Below are the Fermi velocity and density of states near the Fermi level of 10 crystals of space group P-6m2, as calculated using PW91 in FLEUR MaX-R8.1. The geometries used here are those obtained from an earlier relaxation with PBEsol. The mean atomic mass column comes from the formula alone and involves no calculation.

<table>
<tr><th>crystal</th><th>mean atomic mass (u)</th><th>mean Fermi velocity (×10⁵ m/s)</th><th>DOS within 0.2 eV of the Fermi level (states/eV per atom)</th></tr>
<tr><td>V2CN</td><td>32</td><td>4.155</td><td>0.6</td></tr>
<tr><td>TaVCN</td><td>64</td><td>4.652</td><td>0.5</td></tr>
<tr><td>NbMoN2</td><td>54</td><td>3.972</td><td>0.5</td></tr>
<tr><td>CuPd2Bi</td><td>121</td><td>6.650</td><td>0.4</td></tr>
<tr><td>CuPd2Sn</td><td>99</td><td>6.329</td><td>0.4</td></tr>
<tr><td>CuAgN</td><td>62</td><td>5.238</td><td>0.4</td></tr>
<tr><td>InAu2Bi</td><td>179</td><td>10.309</td><td>0.3</td></tr>
<tr><td>ZrMoN2</td><td>54</td><td>2.346</td><td>0.3</td></tr>
<tr><td>InCuPd2</td><td>98</td><td>5.314</td><td>0.2</td></tr>
<tr><td>ZrWN2</td><td>76</td><td>2.952</td><td>0.2</td></tr>
</table>

The data suggest that the Fermi velocity is generally higher for crystals with a higher mean atomic mass. This does not hold for every pair. ZrWN2 has the higher mean atomic mass (76 u against 32 u for V2CN), yet its Fermi velocity is lower: 2.952 ×10⁵ m/s against 4.155 ×10⁵ m/s.

The 6 crystals that contain nitrogen have a mean Fermi velocity of 3.886 ×10⁵ m/s, against 7.151 ×10⁵ m/s for the remainder. Of the crystals listed, InAu2Bi has the highest Fermi velocity (10.309 ×10⁵ m/s) and ZrMoN2 the lowest (2.346 ×10⁵ m/s).